For 8 crystals of four elements, the volume per atom and formation energy were calculated with PBEsol, using GPAW. The results are given in the table below. Unlike the other columns, the mean atomic mass is not calculated but taken from the formula.

```
crystal     structure  volume per atom (Å³)  formation energy (eV/atom)  mean atomic mass (u)
Rb2AuSbI6      P4/mmm                 41.02                     -0.8814                125.11
Y2Pt2SbAs         R3m                 22.21                     -1.1782                127.44
ZrHfNb2W2        Imm2                 18.63                     -0.0481                137.20
Ti2NiPtSi2     P2_1/m                 13.72                     -0.9769                 67.61
Co2NiRuSi8       Cmmm                 13.24                     -0.4832                 41.86
CaLa2FeO6         R-3                 12.68                     -2.7363                 46.97
TiTa2V5C4        P3m1                 11.71                     -0.5053                 59.38
K2MgZnH6        Fm-3m                 11.66                     -0.1903                 17.39
```

Of all crystals listed, Rb2AuSbI6 has the largest volume per atom (41.02 Å³), while K2MgZnH6 has the smallest (11.66 Å³). As a general tendency, the volume per atom is larger where the mean atomic mass is higher. The tendency does not hold for every pair. For ZrHfNb2W2, the mean atomic mass is higher than for Rb2AuSbI6 (137.20 u and 125.11 u), but the volume per atom is smaller (18.63 Å³ and 41.02 Å³). The tendency is also not followed by TiTa2V5C4 relative to Co2NiRuSi8. At 59.38 u, the mean atomic mass of TiTa2V5C4 is higher than that of Co2NiRuSi8 (41.86 u), whereas the volume per atom of TiTa2V5C4, at 11.71 Å³, is smaller than that of Co2NiRuSi8, at 13.24 Å³. For Rb2AuSbI6 and Y2Pt2SbAs, the mean atomic mass is nearly equal (125.11 u and 127.44 u), while the volume per atom differs markedly (41.02 Å³ and 22.21 Å³). It should be borne in mind that such calculations do not establish whether every one of these crystals can be made. Some are known only on paper.